For 9 crystals of 5 elements, the volume per atom, formation energy and band gap given here were obtained from PBE calculations carried out with the unnamed code. The mean atomic mass listed in the table is not a result of the calculations but follows directly from the chemical formula.

| crystal | structure | volume per atom (Å³) | mean atomic mass (u) | formation energy (eV/atom) | band gap (eV) |
|---|---|---|---|---|---|
| Mn4Fe3Co4Ni4Cu | I4mm | 11.8 | 57.58 | −0.009 | 0.00 |
| LaDyRu6BC3 | P-6m2 | 13.0 | 79.56 | −0.141 | 0.00 |
| LaDyRu6B3C | P-6m2 | 13.3 | 79.36 | −0.332 | 0.00 |
| CoNiIrRuSi8 | P2/m | 14.2 | 52.97 | −0.408 | 0.00 |
| YNbBe2SiGe | P-3m1 | 15.3 | 50.09 | −0.521 | 0.00 |
| Ti6WMoC2N2 | C2 | 12.9 | 51.59 | −0.834 | 0.00 |
| Zr4Pd3PtSiGe3 | Pm | 17.2 | 93.77 | −0.965 | 0.00 |
| Ba2NaCu2AgO4 | P-1 | 18.9 | 59.66 | −1.418 | 1.54 |
| BaSrZrSnO6 | F-43m | 14.5 | 53.09 | −2.734 | 4.02 |

- Of all the crystals in the table, Mn4Fe3Co4Ni4Cu shows the highest formation energy (−0.009 eV/atom) and BaSrZrSnO6 the lowest (−2.734 eV/atom).
- There is a general tendency for the band gap to be smaller in crystals whose formation energy is higher.
- Taken separately, the 3 crystals that contain ruthenium average −0.294 eV/atom in formation energy, and the rest average −1.080 eV/atom.